# Table of density and mean nearest-neighbour distance for crystals of space group Fd-3m

Calculations with r2SCAN in the unnamed plane-wave code were carried out for 9 crystals of space group Fd-3m, and the resulting density and mean nearest-neighbour distance are collected in the table. The column with the mean atomic mass is derived from the formula, not from the calculated results.

```
crystal,density (g/cm³),mean atomic mass (u),mean nearest-neighbour distance (Å)
Ta,16.184,180.95,2.8558
Si3As4,4.596,54.85,2.4344
La2Zr2O7,6.011,52.02,2.1698
RbTe2O6,5.152,48.52,2.1068
In2Ge2O7,6.999,44.26,1.9459
La2Ti2O7,5.689,44.14,2.0634
Ni3S4,4.880,43.47,2.1975
LiTe2O6,4.287,39.79,2.1006
Ni3O4,6.155,34.30,1.8981
```

Where a crystal has a higher mean atomic mass than another, its mean nearest-neighbour distance is in most cases larger as well. An exception is found for RbTe2O6 and Ni3S4: RbTe2O6 has the higher mean atomic mass of the two (48.52 u against 43.47 u), yet its mean nearest-neighbour distance is smaller (2.1068 Å against 2.1975 Å). In terms of mean nearest-neighbour distance, Ta comes out on top with 2.8558 Å, and Ni3O4 at the bottom with 1.8981 Å.